Results for crystals of four elements: maximum zone-centre phonon frequency without LO shift and volume per atom

Here we collect maximum zone-centre phonon frequency without LO shift and volume per atom of 14 crystals of four elements, each value calculated with AM05 using SIESTA.

```
crystal     structure  max. phonon at Γ, no LO shift (cm⁻¹)  volume per atom (Å³)
Mg2TiSiO6          Cm                                975.10                10.986
CsLiMoO4        F-43m                                952.51                21.433
Ba2LaNbO6        C2/m                                756.46                15.985
GaBSbAs          P3m1                                709.12                19.923
AlIn2Cu3O6       C2/m                                686.22                12.592
LaAgSO         P4/nmm                                459.24                18.236
Li3LaBiP         P3m1                                428.03                20.711
MgZnPI           P3m1                                402.93                28.135
KLaBrN            R3m                                368.18                25.309
AlGaInSb3        P3m1                                317.07                31.257
GaIn4As4P       I-4m2                                308.85                27.136
Mg3PbSe2S2       Cmmm                                291.51                21.719
KCaIBr2          Pmma                                215.86                38.498
InCd2AuSe4      I-42m                                205.71                28.136
```

The table shows the volume per atom mostly running against the maximum zone-centre phonon frequency without LO shift: higher maximum zone-centre phonon frequency without LO shift, smaller volume per atom. CsLiMoO4 and AlIn2Cu3O6 do not fit the tendency. With the higher maximum zone-centre phonon frequency without LO shift (952.51 cm⁻¹ against 686.22 cm⁻¹), CsLiMoO4 still has the larger volume per atom (21.433 Å³ against 12.592 Å³). Mg2TiSiO6 has the highest maximum zone-centre phonon frequency without LO shift in the table, at 975.10 cm⁻¹, and InCd2AuSe4 the lowest, at 205.71 cm⁻¹.